The table contains 10 crystals that contain selenium. For each crystal it shows the volume per atom, density and band gap, calculated with vdW-DF3-opt1 in Quantum ESPRESSO 7.5.

```
crystal            volume per atom (Å³)  density (g/cm³)  band gap (eV)
Cd2TeSe (P4/nmm)                 24.978              7.2            0.0
ZnHgSe2 (Cm)                     25.355              6.9            0.0
Sb2Se3 (P-3m1)                   27.347              5.8            0.0
Ge2TeSe (Pmn2_1)                 25.152              5.8            0.2
Ga2GeSe (I-42d)                  23.617              5.1            0.2
Pb2TeSe (Pmn2_1)                 31.518              8.2            0.4
GaSe (R3m)                       24.294              5.1            0.7
Cu4SeO (P-43m)                   17.052              5.7            1.2
Li2AgPSe4 (I-42m)                22.713              4.3            1.2
ZnSe (wurtzite)                  22.214              5.4            1.3
```

Crystals with a larger band gap mostly have a smaller volume per atom. This is a tendency, not a strict rule. Pb2TeSe and Cd2TeSe do not follow this tendency. Pb2TeSe has the larger band gap (0.4 eV against 0.0 eV), but its volume per atom is larger (31.518 Å³ against 24.978 Å³).